## Crystals that contain aluminium and their Young's modulus, formation energy, Poisson's ratio and bulk modulus

The table below lists the Young's modulus, formation energy, Poisson's ratio and bulk modulus of 14 crystals that contain aluminium. All values were calculated with MACE-MPA-0 in MACE 0.3.16.

\begin{tabular}{lrrrr}
\hline
crystal & Young's modulus (GPa) & formation energy (eV/atom) & Poisson's ratio & bulk modulus (GPa) \\
\hline
AlGa3Sb2As2 (Amm2) & 71.4 & -0.25 & 0.28 & 53.4 \\
Ba6AlGaO10 (I-42m) & 52.3 & -2.56 & 0.37 & 64.8 \\
AlNO4 (P3\_221) & 111.7 & -1.11 & 0.28 & 83.5 \\
Al5Ga3Au4 (P-42m) & 84.0 & -0.35 & 0.35 & 90.8 \\
ScHf3Al2Ga2 (C2/m) & 152.9 & -0.40 & 0.25 & 101.4 \\
Ti2AlCu (I4/mmm) & 121.8 & -0.24 & 0.31 & 107.1 \\
AlIn3N4 (P3m1) & 153.3 & -0.26 & 0.30 & 130.6 \\
AlCuRh (P3m1) & 145.7 & -0.29 & 0.32 & 137.0 \\
Ti2MnAl2FeNi2 (P-4m2) & 201.5 & -0.48 & 0.27 & 148.1 \\
ZnAlGa3CdO8 (R3m) & 170.5 & -2.05 & 0.32 & 161.2 \\
AlCdNi6C2 (P4/mmm) & 168.5 & -0.11 & 0.34 & 179.3 \\
NbAl2Ir (I-4m2) & 148.4 & -0.49 & 0.36 & 181.2 \\
Al5PtW2 (P4/mmm) & 104.2 & -0.15 & 0.41 & 185.4 \\
NbAlO4 (Pbcn) & 239.2 & -2.90 & 0.31 & 208.0 \\
\hline
\end{tabular}

The formation energy ranges from -2.90 eV/atom for NbAlO4 to -0.11 eV/atom for AlCdNi6C2. The formation energy and the Young's modulus appear to vary independently of each other within this set. A mean formation energy of -2.15 eV/atom is found for the 4 crystals that contain oxygen. The rest of the table gives a mean of -0.30 eV/atom.